## Comparing crystals that contain carbon by minimum direct gap and density

This step of the workflow collects the minimum direct gap and density of 9 crystals that contain carbon, each calculated with r2SCAN using VASP.

```
crystal           minimum direct gap (eV)  density (g/cm³)
ScH3C3O6 (R3m)                       4.02            2.672
SiC3 (P-4m2)                         2.16            3.328
BaCN2 (R-3m)                         4.21            3.603
ZrSi7C8 (Pm)                         1.99            3.607
Sc2SeC (R3m)                         1.01            3.519
Si2PbC3 (P3m1)                       1.37            6.488
SiC2 (P-3m1)                         2.59            3.157
AlInCO (P6_3mc)                      0.71            5.723
Si2Ge2SnC (Imm2)                     0.59            4.819
```

At 6.488 g/cm³, the density of Si2PbC3 is the highest in this set, while ScH3C3O6 has the lowest density, 2.672 g/cm³. In this table, a larger minimum direct gap mostly goes along with a lower density. SiC3 and BaCN2 are one counterexample. The minimum direct gap of BaCN2 (4.21 eV) is larger than that of SiC3 (2.16 eV), but the density of BaCN2 (3.603 g/cm³) is higher than that of SiC3 (3.328 g/cm³). Another case that does not follow the tendency is ZrSi7C8 compared with Sc2SeC. With 1.99 eV, ZrSi7C8 has the larger minimum direct gap of the two, against 1.01 eV for Sc2SeC, but its density of 3.607 g/cm³ is higher than the 3.519 g/cm³ found for Sc2SeC.